Computed Fermi velocity, volume per atom and formation energy for crystals of space group R3m

This table gives calculated Fermi velocity, volume per atom and formation energy for 11 crystals of space group R3m. The calculations used PBEsol and were run in VASP.

| crystal | mean Fermi velocity (×10⁵ m/s) | volume per atom (Å³) | formation energy (eV/atom) |
|---|---|---|---|
| NbGe2B | 6.594 | 15.044 | 0.1070 |
| GePbC2 | 6.398 | 17.304 | 1.0000 |
| ZnSnBi2 | 6.172 | 33.767 | 0.1128 |
| ZnNiTe2 | 4.639 | 24.836 | -0.1469 |
| TaGaGeC | 4.486 | 16.089 | 0.4727 |
| CuBiSe2 | 4.267 | 25.894 | -0.0773 |
| SiSn2C | 4.208 | 21.045 | 0.5548 |
| Ni2AsI | 3.961 | 20.311 | 0.0669 |
| VAuGeC | 2.804 | 16.457 | 0.8906 |
| VGe2Sb | 2.505 | 19.143 | 0.1634 |
| CaZrPI | 1.902 | 24.493 | -1.1737 |

Knowing the formation energy of a crystal in this table says little about its Fermi velocity.